**Calculated minimum optical phonon frequency, volume per atom and Young's modulus of crystals that contain chromium**

The table below lists the minimum optical phonon frequency, volume per atom and Young's modulus of 6 crystals that contain chromium, calculated with SevenNet-l3i5 in SevenNet.

| crystal | min. optical phonon at Γ (cm⁻¹) | volume per atom (Å³) | Young's modulus (GPa) |
|---|---|---|---|
| Nb7CrN8 (P-3m1) | -230.63 | 10.882 | 332.09 |
| V4CrN5 (I4/m) | -88.87 | 8.813 | 177.28 |
| Ti4CrN5 (I4/m) | 80.95 | 9.477 | 288.54 |
| Hf4CrN5 (I4/m) | -98.18 | 11.416 | 207.27 |
| Zr4CrN5 (I4/m) | -129.49 | 11.721 | 241.49 |
| Ta2CrN3 (Immm) | 46.80 | 10.229 | 171.43 |

Among these crystals, Nb7CrN8 has the lowest minimum optical phonon frequency (-230.63 cm⁻¹) and Ti4CrN5 the highest (80.95 cm⁻¹). Crystals with a larger volume per atom mostly have a lower minimum optical phonon frequency. V4CrN5 and Ti4CrN5 break the rule: Ti4CrN5 has a larger volume per atom (9.477 Å³ against 8.813 Å³) and still a higher minimum optical phonon frequency (80.95 cm⁻¹ against -88.87 cm⁻¹). Here a step down the group does not always shift the minimum optical phonon frequency the same way: Ti4CrN5 80.95 cm⁻¹, Zr4CrN5 -129.49 cm⁻¹, Hf4CrN5 -98.18 cm⁻¹. Read any negative frequency in the table as an imaginary frequency. It tells you the structure is not stable in this form.